### Table of crystals of two elements with their mean nearest-neighbour distance, Fermi velocity and density of states near the Fermi level

The table lists the mean nearest-neighbour distance, Fermi velocity and density of states near the Fermi level of 8 crystals of two elements, calculated with HSE12s in VASP 6.6.1. The calculations do not produce the mean atomic mass. It follows from the formula.

| crystal | mean atomic mass (u) | mean nearest-neighbour distance (Å) | mean Fermi velocity (×10⁵ m/s) | DOS within 0.2 eV of the Fermi level (states/eV per atom) |
|---|---|---|---|---|
| Al2Co (antifluorite) | 37.63 | 2.409 | 8.0 | 0.47 |
| TiP (rock salt) | 39.42 | 2.465 | 7.3 | 0.48 |
| Al2Ru (antifluorite) | 51.68 | 2.503 | 9.6 | 0.34 |
| Al2Ir (antifluorite) | 82.06 | 2.526 | 9.8 | 0.37 |
| Al2Pt (antifluorite) | 83.01 | 2.550 | 11.9 | 0.33 |
| GaP (rock salt) | 50.35 | 2.553 | 9.4 | 0.44 |
| NbSi2 (I4/mmm) | 49.69 | 2.664 | 8.5 | 0.24 |
| TiSi (CsCl type) | 37.98 | 2.671 | 3.8 | 0.98 |

The mean atomic mass and the Fermi velocity tend to rise together: a higher mean atomic mass usually comes with a higher Fermi velocity. The tendency does not hold for TiP and Al2Co. Although TiP has a higher mean atomic mass (39.42 u against 37.63 u), its Fermi velocity is lower than that of Al2Co (7.3 ×10⁵ m/s against 8.0 ×10⁵ m/s). Although the mean atomic mass of Al2Co (37.63 u) almost equals that of TiSi (37.98 u), their Fermi velocities differ clearly: 8.0 ×10⁵ m/s against 3.8 ×10⁵ m/s.